Crystals of space group Immm that contain platinum: lattice parameter c, mean nearest-neighbour distance and density

Here we give the lattice parameter c, mean nearest-neighbour distance and density of 7 crystals of space group Immm that contain platinum. The values come from PET-MAD-S 1.6 calculations in UPET. The mean atomic mass needs no calculation. The formula fixes it.

| crystal | c (Å) | mean atomic mass (u) | mean nearest-neighbour distance (Å) | density (g/cm³) |
|---|---|---|---|---|
| Ag2PtH2 | 10.333 | 83 | 1.79 | 11.517 |
| PtRu2 | 8.131 | 132 | 2.66 | 15.656 |
| VPt2 | 8.396 | 147 | 2.68 | 16.932 |
| Y3Ga9Pt2 | 12.254 | 92 | 2.69 | 8.386 |
| Pt2Mo | 8.324 | 162 | 2.73 | 17.768 |
| Ti2Pt | 7.942 | 97 | 2.74 | 9.703 |
| Rb2PtS2 | 9.872 | 86 | 2.78 | 5.398 |

The table shows a trend. When the mean atomic mass is higher, the density is mostly higher too. Compare Y3Ga9Pt2 and Ag2PtH2: mean atomic mass 92 u and 83 u, density 8.386 g/cm³ and 11.517 g/cm³. Here the crystal with the higher mean atomic mass has the lower density, against the trend. Density equals mean atomic mass divided by volume per atom. For Y3Ga9Pt2 the mean atomic mass is larger than for Ag2PtH2. But the volume per atom is larger too, 18.2 Å³ against 11.9 Å³. The volume wins, and Y3Ga9Pt2 is less dense.